What the table holds is the band gap and mean nearest-neighbour distance of 15 sheets that contain indium, and every value comes from an r2SCAN calculation run in VASP 6.6.1.

```
crystal         band gap (eV)  mean nearest-neighbour distance (Å)
In2Te3                  0.000                               2.9323
In2GeTe4                0.000                               2.9114
In3BiTe3Se3             0.437                               2.7786
In2Sb4Te3Se6            0.438                               2.8105
In2Ge2S5                0.777                               2.6129
InGe2SbS5               0.950                               2.6453
GaIn3Te3Se              1.288                               2.6981
GaIn3Te2Se2             1.496                               2.6519
In4Te3S                 1.595                               2.7271
GaIn2Bi3S9              1.672                               2.5711
AlIn5Te3Se3             1.847                               2.6621
Al2In4Te3Se3            2.012                               2.6125
Al4GaInTe3Se3           2.162                               2.5131
Al3GaIn2Te3Se3          2.237                               2.5239
Al2In2SeS3              2.572                               2.3566
```

If we take just the 5 crystals that contain aluminium, their band gap averages 2.166 eV, against 0.865 eV for the other crystals. On the whole, band gap and mean nearest-neighbour distance pull in opposite directions, in the sense that crystals whose band gap is larger mostly have a smaller mean nearest-neighbour distance.

Take In4Te3S and In2Ge2S5, though. The band gap of In4Te3S is larger, 1.595 eV to 0.777 eV, but its mean nearest-neighbour distance, at 2.7271 Å, is larger than the 2.6129 Å of In2Ge2S5. If you put AlIn5Te3Se3 next to InGe2SbS5, you see the tendency fail again. The band gap of AlIn5Te3Se3 is larger (1.847 eV against 0.950 eV), but its mean nearest-neighbour distance (2.6621 Å) is larger than that of InGe2SbS5 (2.6453 Å).